**Table of crystals that contain nickel: formation energy, mean nearest-neighbour distance and shear modulus**

With PET-OMat-S in UPET 0.3.1, the formation energy, mean nearest-neighbour distance and shear modulus were calculated for 19 crystals that contain nickel. The results are listed in the table.

| crystal | structure | formation energy (eV/atom) | mean nearest-neighbour distance (Å) | shear modulus (GPa) |
|---|---|---|---|---|
| NiCu2PtSi4 | Pm | -0.2247 | 2.3625 | 45.73 |
| CoNiB | Ima2 | -0.2386 | 2.1186 | 104.69 |
| Ni2PdPtSiGe3 | Pm | -0.3979 | 2.4034 | 52.89 |
| Co5Ni2Pt3 | P3m1 | 0.0549 | 2.5044 | 65.19 |
| CdNiSb4 | P2_1/c | -0.0120 | 2.6231 | 17.22 |
| Al3CoNi | R3m | -0.0673 | 2.5146 | 51.62 |
| Co3NiRuSi10 | Cm | -0.4017 | 2.3084 | 53.44 |
| Fe2CoNi2Pt3 | R3m | -0.0247 | 2.5530 | 81.75 |
| Co2Ni3Si10 | Immm | -0.4162 | 2.3110 | 48.81 |
| Co2NiIr | P4/mmm | 0.0582 | 2.5146 | 112.55 |
| AlNiCu2 | R-3m | -0.0215 | 2.5245 | 52.56 |
| Ni2AuPtSi2 | P3m1 | -0.3089 | 2.3408 | 42.67 |
| FeNi2Bi3S8 | R-3m | -0.1829 | 2.3676 | 27.39 |
| VNi4Mo | Pmmm | -0.1577 | 2.5160 | 91.05 |
| ZrTiNi8As4 | Cmmm | -0.4830 | 2.4003 | 60.19 |
| NiPtRu6Si4 | Pm | -0.4222 | 2.4503 | 90.24 |
| Co5Ni4 | I4/mmm | -0.0067 | 2.4614 | 97.03 |
| TiCoNiSi6 | P3m1 | -0.3741 | 2.3437 | 64.44 |
| CoNi4Si10 | C2/m | -0.3903 | 2.3273 | 45.07 |

When the crystals are compared, a larger mean nearest-neighbour distance is usually matched by a higher formation energy. One exception is ZrTiNi8As4 compared with CoNiB: ZrTiNi8As4 has the larger mean nearest-neighbour distance of the two (2.4003 Å against 2.1186 Å), yet its formation energy is lower (-0.4830 eV/atom against -0.2386 eV/atom). Of all entries, the formation energy of Co2NiIr is highest (0.0582 eV/atom). That of ZrTiNi8As4 is lowest (-0.4830 eV/atom).

Whether each of these crystals can actually be made is not shown by such calculations. Some are known only on paper.